Minimum optical phonon frequency and volume per atom for a set of crystals that contain phosphorus

The table below gives minimum optical phonon frequency and volume per atom for 7 crystals that contain phosphorus, calculated with MACE-MPA-0 using MACE. The column with the mean atomic mass was not calculated. It is simply worked out from the chemical formula.

| crystal | mean atomic mass (u) | min. optical phonon at Γ (cm⁻¹) | volume per atom (Å³) |
|---|---|---|---|
| AlB4PN4 (R3m) | 15.7 | 138.58 | 7.9 |
| AlSbP2 (P-4m2) | 52.7 | 81.35 | 24.7 |
| Y4P2O3 (P-6m2) | 51.7 | -26.44 | 18.5 |
| AlIn2Sb2P (P3m1) | 88.5 | 35.32 | 30.4 |
| InBP2 (P3m1) | 46.9 | 87.02 | 18.3 |
| Al3Ga2InP6 (P31m) | 43.4 | 89.29 | 21.8 |
| Al3CuP2Se2 (P-4m2) | 45.5 | 53.67 | 21.5 |

As a rule, the mean atomic mass is lower where the minimum optical phonon frequency is higher. This is a tendency, not a strict law. AlSbP2 and Y4P2O3 go against this tendency. AlSbP2 has the higher minimum optical phonon frequency of the two (81.35 cm⁻¹ against -26.44 cm⁻¹), yet its mean atomic mass (52.7 u) is higher than that of Y4P2O3 (51.7 u). Of the crystals listed, AlB4PN4 has the highest minimum optical phonon frequency (138.58 cm⁻¹) and Y4P2O3 the lowest (-26.44 cm⁻¹). The phonon frequencies below follow the usual convention: a negative number denotes an imaginary frequency. Any structure with one is not stable in the form shown. Whether all of these crystals can be made is not something these calculations show. A few of them exist only on paper.